## Data on distance to the site's neighbours, substitution energy and change in volume per atom for point defects in crystals that contain phosphorus

This table contains calculated distance to the site's neighbours, substitution energy and change in volume per atom for 9 point defects in crystals that contain phosphorus. Method: PET-OMat-S. Program: UPET.

| crystal | crystal structure | defect | mean distance to neighbours (Å) | substitution energy (eV) | change in volume (%) |
|---|---|---|---|---|---|
| TaP | WC type | Mo-doped, −1.2% biaxial strain in the (0001) plane, cell of 36 atoms | 2.5082 | 0.683 | -0.31 |
| Al2AsP | P-4m2 | Ti-doped, cell of 32 atoms | 2.4347 | 0.804 | 0.58 |
| Ga3InP4 | R3m | Cd-doped, +3% biaxial strain in the (0001) plane, cell of 32 atoms | 2.5421 | 1.050 | 0.61 |
| GaIn3P4 | Pmm2 | Pb-doped, +1.5% biaxial strain in the (001) plane, cell of 32 atoms | 2.6705 | 1.262 | 0.67 |
| AgP2 | P2_1/c | Ge-doped, cell of 24 atoms | 2.5307 | 0.312 | 0.89 |
| GaP | wurtzite | Mg-doped, cell of 36 atoms | 2.4868 | 0.296 | 0.99 |
| CoP | Pnma | Cu-doped, cell of 32 atoms | 2.4889 | 1.863 | 1.21 |
| Al2Ga5As6P | R3m | Te-doped, cell of 42 atoms | 2.7235 | 0.451 | 1.61 |
| GaBP2 | R3m | In-doped, cell of 28 atoms | 2.4383 | 1.323 | 1.97 |

In this set, the change in volume per atom shows no clear dependence on the substitution energy. The energies listed are for neutral defects, with the pure elements as the reservoir for exchanged atoms.